**Table: mean nearest-neighbour distance and lattice parameter c of crystals of the WC type**

This entry records the mean nearest-neighbour distance and lattice parameter c of 8 crystals of the WC type. The values came from r2SCAN+SOC calculations run in the unnamed code. The mean atomic mass in the table was not calculated in these runs. It follows from the formula.

| crystal | mean nearest-neighbour distance (Å) | mean atomic mass (u) | c (Å) |
|---|---|---|---|
| MoP | 2.4533 | 63.46 | 3.1811 |
| TaN | 2.2248 | 97.48 | 2.8830 |
| WP | 2.4562 | 107.41 | 3.1944 |
| WN | 2.1916 | 98.92 | 2.8958 |
| NbP | 2.5444 | 61.94 | 3.3280 |
| ZrTe | 2.9274 | 109.41 | 3.8691 |
| RuMo | 2.7254 | 98.51 | 4.4283 |
| TaP | 2.5316 | 105.96 | 3.3167 |

In most cases, a crystal with a larger lattice parameter c also showed a larger mean nearest-neighbour distance. One case ran the other way: WN, with the larger lattice parameter c (2.8958 Å against 2.8830 Å for TaN), had a mean nearest-neighbour distance of 2.1916 Å, smaller than the 2.2248 Å of TaN. The mean nearest-neighbour distance ranged from 2.1916 Å for WN up to 2.9274 Å for ZrTe.